The table below collects the minimum direct gaps for 16 crystals that contain germanium, computed with HSE06 in VASP. One thing to keep in mind is that the structures were relaxed beforehand with a different method, r2SCAN. As for the mean atomic mass, that's read straight off the formula rather than computed.

| crystal | structure | mean atomic mass (u) | minimum direct gap (eV) |
|---|---|---|---|
| HfSi2GeO8 | P3m1 | 36.3 | 5.900 |
| ZrHf2GeO8 | P2 | 54.1 | 5.568 |
| Ge3Te2Se | I4/mmm | 92.0 | 0.416 |
| GeSn | P2_1 | 95.7 | 0.534 |
| Ge2PN3 | P2_1 | 36.4 | 2.512 |
| GeO2 | P6_222 | 34.9 | 5.316 |
| SiGe9 | I-4m2 | 68.2 | 0.980 |
| Zr2HfGeO8 | C222 | 46.8 | 5.394 |
| SiGe | I-4m2 | 50.4 | 1.204 |
| Si2GeO6 | C2 | 25.0 | 6.976 |
| Ge3PbO8 | Immm | 46.1 | 2.292 |
| Ge3Se4O2 | P1 | 62.9 | 2.493 |
| Be2GeSnP4 | I-4 | 41.7 | 1.873 |
| GeSnSeS | R3m | 75.6 | 0.579 |
| SiGeO4 | I4_1md | 27.5 | 5.290 |
| Be2GeSnAs4 | I-4 | 63.6 | 1.642 |

Most of the time, the crystal with the higher mean atomic mass is the one with the smaller minimum direct gap. Not every pair fits. With 54.1 u, ZrHf2GeO8 has a higher mean atomic mass than Ge2PN3 (36.4 u), and still its minimum direct gap of 5.568 eV is larger than that of Ge2PN3, 2.512 eV.

Look at Zr2HfGeO8 and Ge3PbO8. Their mean atomic mass is nearly the same (46.8 u, 46.1 u), but the minimum direct gap is not: 5.394 eV for Zr2HfGeO8, 2.292 eV for Ge3PbO8. Nothing in the table has a minimum direct gap above that of Si2GeO6, 6.976 eV, or below that of Ge3Te2Se, 0.416 eV. If we take just the 8 crystals that contain oxygen, their minimum direct gap averages 4.904 eV, against 1.218 eV for the other crystals.